The table lists the calculated energy above the bulk and minimum direct gap of 9 single layers, obtained with LDA in VASP.

| crystal | energy above the bulk (J/m²) | minimum direct gap (eV) |
|---|---|---|
| MoAsF | 0.15 | 1.5 |
| Ga2TeSe | 0.16 | 1.2 |
| BAs | 0.17 | 0.7 |
| WSe2 | 0.21 | 1.7 |
| ZrSe2 | 0.25 | 1.0 |
| Bi2Te2S | 0.27 | 1.1 |
| BiSbTe2Se | 0.30 | 1.0 |
| PbBi2Te4 | 0.30 | 1.2 |
| PtSeS | 0.39 | 1.6 |

In the table, the largest minimum direct gap belongs to WSe2 (1.7 eV) and the smallest minimum direct gap to BAs (0.7 eV). In this set, the energy above the bulk does not follow the minimum direct gap in any clear way.